Here we look at 7 films with (0001) faces. For each of them the table gives the density of states near the Fermi level and surface energy, calculated with PBEsol in FLEUR.

| crystal | crystal structure | film | DOS within 0.2 eV of the Fermi level (states/eV per atom) | surface energy (J/m²) |
|---|---|---|---|---|
| Pd(0001) | hcp | 4.6 Å | 2.21 | 1.579 |
| Lu(0001) | hcp | 13.4 Å | 2.18 | 1.303 |
| Ti(0001) | hcp | 6.9 Å | 2.07 | 2.216 |
| Co(0001) | hcp | 4.0 Å | 0.76 | 2.480 |
| Li(0001) | hcp | 10.0 Å | 0.52 | 0.532 |
| Na(0001) | hcp | 6.2 Å | 0.48 | 0.216 |
| Ge(0001) | hcp | 10.0 Å | 0.48 | 0.490 |

There is a tendency in the table for the density of states near the Fermi level to be higher where the surface energy is higher. An exception is Co(0001). Its surface energy (2.480 J/m²) is higher than that of Pd(0001) (1.579 J/m²), while its density of states near the Fermi level (0.76 states/eV per atom) is lower than that of Pd(0001) (2.21 states/eV per atom).